# Distance to the site's neighbours, substitution energy and maximum atomic spin moment of copper-doped crystals that contain oxygen

This entry lists 10 copper-doped crystals that contain oxygen together with their distance to the site's neighbours, substitution energy and maximum atomic spin moment, which I obtained from PBE calculations in VASP.

```
crystal     crystal structure                      defect  mean distance to neighbours (Å)  substitution energy (eV)  max. spin moment of an atom (μB)
ZrHfO4                  P-4m2  Cu-doped, cell of 24 atoms                             1.96                      11.6                              0.95
Mg4SiGeO8                Ima2  Cu-doped, cell of 28 atoms                             2.12                       5.0                              0.61
Zn2Al3GaO8               R-3m  Cu-doped, cell of 28 atoms                             1.99                       2.6                              0.62
MgZn3O4                  Amm2  Cu-doped, cell of 32 atoms                             2.02                       2.5                              0.57
Zn5CdO6                  P3m1  Cu-doped, cell of 36 atoms                             2.00                       2.5                              0.57
MgZn3Cd2O6               P3m1  Cu-doped, cell of 36 atoms                             2.03                       2.5                              0.58
ZnCdO2                   P3m1  Cu-doped, cell of 32 atoms                             2.05                       2.4                              0.57
Mg3ZnO4                  C2/m  Cu-doped, cell of 32 atoms                             2.17                       2.1                              0.59
Mg2Zn3O5                 R-3m  Cu-doped, cell of 40 atoms                             2.17                       2.0                              0.56
MgZnCdO3                 Imm2  Cu-doped, cell of 30 atoms                             2.02                       1.5                              0.56
```

The substitution energy ranges from 1.5 eV for Cu-doped MgZnCdO3 to 11.6 eV for Cu-doped ZrHfO4. There is a tendency for the maximum atomic spin moment to be larger in crystals whose substitution energy is higher, but it does not hold for every pair. Compare Cu-doped MgZn3O4 with Cu-doped Mg3ZnO4: the first has the higher substitution energy (2.5 eV against 2.1 eV) and still the smaller maximum atomic spin moment (0.57 μB against 0.59 μB). All defects here are neutral. Their energies refer to exchanging atoms with the pure elements.